We ran SevenNet-0 calculations in SevenNet for 15 crystals that contain antimony. The table shows the resulting formation energy, volume per atom and density.

| crystal | structure | formation energy (eV/atom) | volume per atom (Å³) | density (g/cm³) |
|---|---|---|---|---|
| LiScRhSb | F-43m | -0.827 | 16.811 | 6.830 |
| Ga3In3SbAs5 | Pm | -0.242 | 27.690 | 5.247 |
| Al2Ga5Sb4P3 | R3m | -0.247 | 25.702 | 4.534 |
| Sn2Sb2O7 | Fd-3m | -1.402 | 13.624 | 6.570 |
| Ca3SbAs | Pm-3m | -0.920 | 33.271 | 3.163 |
| TaSbSe5 | Cmcm | -0.093 | 49.822 | 3.321 |
| Ga4InSb4P | Cm | -0.150 | 29.187 | 5.187 |
| NaLi2Lu3Rh3Sb3 | Imm2 | -0.671 | 18.382 | 9.303 |
| Al2Ga3Sb5 | R3m | -0.160 | 30.183 | 4.797 |
| Ga3SbS4 | I4/mmm | -0.191 | 21.356 | 4.463 |
| NaSbSe2 | R-3m | -0.649 | 26.614 | 4.721 |
| In2SbAs | P-4m2 | -0.164 | 32.983 | 5.366 |
| Fe4SbP | P4mm | -0.183 | 13.299 | 7.827 |
| Zr10Al3Sb3 | P-62m | -0.582 | 22.006 | 6.407 |
| Al3SbAs2 | I-4m2 | -0.383 | 25.472 | 3.830 |

As a rule, a higher density comes with a smaller volume per atom. There may be exceptions. Compare In2SbAs (density 5.366 g/cm³, volume per atom 32.983 Å³) with Ga3SbS4 (density 4.463 g/cm³, volume per atom 21.356 Å³). In2SbAs has the higher density, yet the larger volume per atom. Here the volume per atom does not decide the result. In2SbAs has more of it, yet it is the denser crystal. Its atoms weigh 107 u on average, those of Ga3SbS4 only 57 u. Since density is mean atomic mass over volume per atom, that is the reason. There is a further exception. Ga4InSb4P has a higher density than Al3SbAs2, 5.187 g/cm³ against 3.830 g/cm³. Its volume per atom, however, is larger. The values are 29.187 Å³ for Ga4InSb4P and 25.472 Å³ for Al3SbAs2. Ga4InSb4P is denser than Al3SbAs2 because its atoms are heavier on average (91 u against 59 u). This outweighs its larger volume per atom. Density is mean atomic mass divided by volume per atom. Of all crystals in the table, TaSbSe5 has the largest volume per atom (49.822 Å³). Fe4SbP has the smallest volume per atom (13.299 Å³).